# Table of mean nearest-neighbour distance and Young's modulus for crystals of space group P2/m that contain copper

We computed the mean nearest-neighbour distance and Young's modulus of 14 crystals of space group P2/m that contain copper at the PET-OMat-S level in UPET, and the table gathers the values.

| crystal | mean nearest-neighbour distance (Å) | Young's modulus (GPa) |
|---|---|---|
| CoCu | 2.4497 | 176.61 |
| Co5Cu | 2.4592 | 215.01 |
| AlCo3Cu | 2.4598 | 180.79 |
| Co5NiCu2 | 2.4694 | 211.19 |
| AlNiCu2 | 2.5023 | 141.86 |
| Ni3Cu3Ir2 | 2.5219 | 235.13 |
| Al3CuAg | 2.5478 | 81.42 |
| Co2CuAg | 2.5831 | 147.65 |
| CoNiCuAgSn4 | 2.5942 | 68.04 |
| AlCu2Ag | 2.6694 | 88.62 |
| Cu2AgRh | 2.6719 | 129.59 |
| In6CoCu2Pd3 | 2.6875 | 96.62 |
| In6CoCu2Ag3 | 2.7313 | 56.64 |
| Zr3HfCu2 | 2.8330 | 115.57 |

On the whole, the Young's modulus falls as the mean nearest-neighbour distance rises. One exception is given by Ni3Cu3Ir2 and CoCu: the mean nearest-neighbour distance is larger for Ni3Cu3Ir2 (2.5219 Å) than for CoCu (2.4497 Å), while the Young's modulus is higher for Ni3Cu3Ir2 (235.13 GPa) than for CoCu (176.61 GPa). For Co2CuAg and CoNiCuAgSn4 the mean nearest-neighbour distance is nearly the same, 2.5831 Å and 2.5942 Å, whereas the Young's modulus differs clearly: 147.65 GPa for Co2CuAg and 68.04 GPa for CoNiCuAgSn4. At the top end of the mean nearest-neighbour distance values sits Zr3HfCu2 with 2.8330 Å. At the bottom end is CoCu with 2.4497 Å.